# Density, minimum direct gap and volume per atom across crystals of four elements

Calculations with B3LYP in VASP supplied the density, minimum direct gap and volume per atom for the 6 crystals of four elements listed here.

```
crystal    structure  density (g/cm³)  minimum direct gap (eV)  volume per atom (Å³)
ScCdPS           R3m            3.435                      3.5                 26.64
InCdPS           R3m            4.503                      1.6                 26.76
MgCd2Se2S       P3m1            5.459                      2.0                 22.26
Al4SeCN2       I-42m            3.529                      2.0                 13.35
AlCdPS           R3m            3.606                      3.0                 23.30
Al4CN2O        I-42m            3.123                      4.2                 10.90
```

Of all the entries, Al4CN2O shows the largest minimum direct gap and InCdPS the smallest: 4.2 eV against 1.6 eV. A higher density usually goes along with a smaller minimum direct gap, although the pattern is not strict. The trend fails for MgCd2Se2S against InCdPS: MgCd2Se2S leads in density (5.459 g/cm³ against 4.503 g/cm³), but its minimum direct gap is larger (2.0 eV against 1.6 eV).